Calculations with LDA in VASP gave the ionisation energy and minimum direct gap of 6 films with (001) faces, which the table reports. The geometries had been relaxed with r2SCAN before the present calculations.

```
crystal       crystal structure    film  ionisation energy (eV)  minimum direct gap (eV)
BaWO4(001)               I4_1/a   6.3 Å                     7.1                    4.508
CsReO4(001)            I4_1/amd  14.7 Å                     7.6                    4.145
Hf2N2O(001)                C2/c   7.2 Å                     7.4                    2.992
CsAgCl2(001)               Cmcm   5.5 Å                     5.7                    2.703
SrS(001)              rock salt  14.9 Å                     4.8                    2.296
CsI3(001)                  Pnma  15.1 Å                     6.1                    1.892
```

Crystals with a larger minimum direct gap tend to have a higher ionisation energy. The tendency does not hold for BaWO4(001) compared with CsReO4(001). Although the minimum direct gap of BaWO4(001) is larger, at 4.508 eV against 4.145 eV, its ionisation energy of 7.1 eV is lower than the 7.6 eV of CsReO4(001). The ionisation energy is highest for CsReO4(001), at 7.6 eV, and lowest for SrS(001), at 4.8 eV. Splitting the table gives 3 crystals that contain oxygen, with a mean ionisation energy of 7.4 eV. The other crystals average 5.5 eV.